The table below gives the mean nearest-neighbour distance and surface energy of 11 films that contain molybdenum, calculated with MACE-MPA-0 in MACE.

```
crystal          crystal structure    film  mean nearest-neighbour distance (Å)  surface energy (J/m²)
TiMoSi2Ge2(100)                 C2   4.2 Å                                 2.53                   1.31
MoSiGe(100)                   Pnma  12.4 Å                                 2.53                   1.76
MoSiC2(11-20)                 P3m1   7.7 Å                                 1.89                   2.10
NbMoN2(11-20)             P6_3/mmc   4.4 Å                                 2.07                   2.18
W3MoSi8(010)                  Cmmm  11.7 Å                                 2.57                   2.24
IrMo(10-10)                   R-3m   3.9 Å                                 2.62                   2.59
VMo4(010)                     Fmmm   8.9 Å                                 2.63                   2.81
TaMo5(010)                    Cmmm  13.5 Å                                 2.72                   2.92
W3Mo(010)                     Cmmm   4.5 Å                                 2.64                   2.98
Nb2Mo3(100)                   C2/m  13.0 Å                                 2.68                   3.02
WMo(010)                      Cmme   6.7 Å                                 2.71                   3.05
```

- In terms of surface energy, WMo(010) (3.05 J/m²) and TiMoSi2Ge2(100) (1.31 J/m²) mark the two ends of the range.
- Taken as a whole, the table suggests that a larger mean nearest-neighbour distance usually accompanies a higher surface energy.
- An exception is MoSiC2(11-20) compared with TiMoSi2Ge2(100): although the surface energy of MoSiC2(11-20) is higher (2.10 J/m² against 1.31 J/m²), its mean nearest-neighbour distance is smaller (1.89 Å against 2.53 Å).
- Splitting the table, the 4 entries that contain silicon average 1.85 J/m² in surface energy, compared with 2.79 J/m² for the others.